Listed here are 8 crystals that contain lead together with their minimum direct gaps. The values were computed with G0W0@PBEsol in VASP. Before these calculations, the structures were relaxed with PBEsol, which is not the method used here. Unlike the other columns, the mean atomic mass was not calculated but derived from the formula.

```
crystal	minimum direct gap (eV)	mean atomic mass (u)
Pb2SeS (R-3m)	0.6	131
PbBr2 (fluorite)	3.8	122
ZnPbS2 (P-4m2)	2.1	84
BaHf2PbO6 (Pmm2)	4.7	80
SnPbO3 (cubic perovskite)	3.9	75
HfTiPb2O6 (P4/mmm)	2.8	74
ZrTiPb2O6 (P4mm)	3.6	65
Sr2ZrPbO6 (P4mm)	2.0	57
```

The minimum direct gap does not follow the mean atomic mass in any evident way here.